The table lists the gap between filled and empty levels, distance to the site's neighbours and change in volume per atom of 13 point defects in crystals that contain oxygen, calculated with r2SCAN+D3(BJ) in the unnamed code.

```
crystal	crystal structure	defect	gap between filled and empty levels (eV)	mean distance to neighbours (Å)	change in volume (%)
La3SbO3	C2/m	Ge-doped, cell of 28 atoms	0.00	3.78	-0.42
LiNbO3	R3c	Bi-doped, cell of 40 atoms	2.54	2.09	1.13
Sr2LaRuO6	R-3	Sc-doped, cell of 40 atoms	0.69	2.13	-4.23
AlGaO3	R-3	7.14% Zn	0.00	2.02	0.71
ScTaO4	P2/c	25% Hf	0.00	2.08	1.63
BaO	NiAs type	Ca-doped, cell of 36 atoms	2.93	2.53	-1.80
Y2O3	P-3m1	Ba-doped, cell of 45 atoms	0.00	2.62	2.66
Ta2O5	Cmmm	Ir-doped, cell of 28 atoms	0.50	1.95	-0.61
LaAlO3	R-3c	Ga-doped, cell of 40 atoms	4.48	1.95	1.06
GeO2	rutile	V-doped, cell of 24 atoms	1.23	1.91	0.68
Zr3TiO8	P-43m	Hf-doped, cell of 48 atoms	3.96	1.99	0.70
NaLiNb2O6	R3	H-doped, cell of 40 atoms	0.00	2.17	-0.14
SrTiO3	I4/mcm	S-doped, cell of 40 atoms	1.97	2.29	3.27
```

Within this set of crystals, the change in volume per atom showed no clear dependence on the gap between filled and empty levels.